Calculations with PBEsol in CP2K 2026.2 gave the band gap, lattice parameter c, density and mean nearest-neighbour distance of 8 crystals of space group P-4m2 that contain sulfur, which are collected in the table.

<table>
<tr><th>crystal</th><th>band gap (eV)</th><th>c (Å)</th><th>density (g/cm³)</th><th>mean nearest-neighbour distance (Å)</th></tr>
<tr><td>MgCdS2</td><td>1.88</td><td>5.74</td><td>3.5</td><td>2.49</td></tr>
<tr><td>TiSnS4</td><td>0.00</td><td>6.68</td><td>4.0</td><td>2.47</td></tr>
<tr><td>MgZnS2</td><td>2.36</td><td>5.56</td><td>3.0</td><td>2.37</td></tr>
<tr><td>ZrHfS4</td><td>0.65</td><td>6.30</td><td>5.5</td><td>2.52</td></tr>
<tr><td>Cd2SeS</td><td>0.62</td><td>5.98</td><td>5.2</td><td>2.57</td></tr>
<tr><td>HfTiS4</td><td>0.21</td><td>6.19</td><td>5.2</td><td>2.46</td></tr>
<tr><td>ZrTiS4</td><td>0.18</td><td>6.21</td><td>3.9</td><td>2.48</td></tr>
<tr><td>Zr2SiGeS2</td><td>0.00</td><td>8.00</td><td>5.6</td><td>2.62</td></tr>
</table>

Of all entries, Zr2SiGeS2 has the largest lattice parameter c (8.00 Å) and MgZnS2 the smallest (5.56 Å). As a tendency, the crystals whose lattice parameter c is larger show a smaller band gap.

One departure from this concerns ZrHfS4 and HfTiS4. Although the lattice parameter c of ZrHfS4 is larger, at 6.30 Å against 6.19 Å, its band gap is larger, at 0.65 eV against 0.21 eV. Averaged over the 3 crystals that contain zirconium, the lattice parameter c is 6.84 Å, against 6.03 Å for the remaining crystals.